Shear modulus, bulk modulus and mean nearest-neighbour distance across crystals that contain scandium

For each of 12 crystals that contain scandium, we calculated the shear modulus, bulk modulus and mean nearest-neighbour distance with MACE-MPA-0, using MACE.

```
crystal	structure	shear modulus (GPa)	bulk modulus (GPa)	mean nearest-neighbour distance (Å)
ScTlTeSe	R3m	20	33.71	2.951
ScAlAs2	Pnma	29	59.13	2.580
ScAg	CsCl type	34	71.67	2.984
ScVGe4	F222	73	118.51	2.682
Sc2PtIr	P4/mmm	48	152.13	2.813
Sc2Al4GaInO12	P1	75	155.37	1.839
Sc5Ga3O12	R3	75	167.64	2.001
Sc2GaInN4	I4/mmm	112	184.30	2.203
ScAlIn2N4	Pmmm	107	192.03	2.218
Sc7ZrN8	Fm-3m	168	202.38	2.260
Sc3AlN4	R-3m	149	213.41	2.189
ScTaIr6B	F-43m	146	319.38	2.243
```

Sorting the table by shear modulus shows the bulk modulus mostly increasing along with it. Sc7ZrN8 goes against the trend when set beside ScTaIr6B. Its shear modulus is higher, 168 GPa against 146 GPa, while its bulk modulus is lower, 202.38 GPa against 319.38 GPa. For the other crystals the mean shear modulus is 62 GPa, whereas the 4 crystals that contain nitrogen average 134 GPa.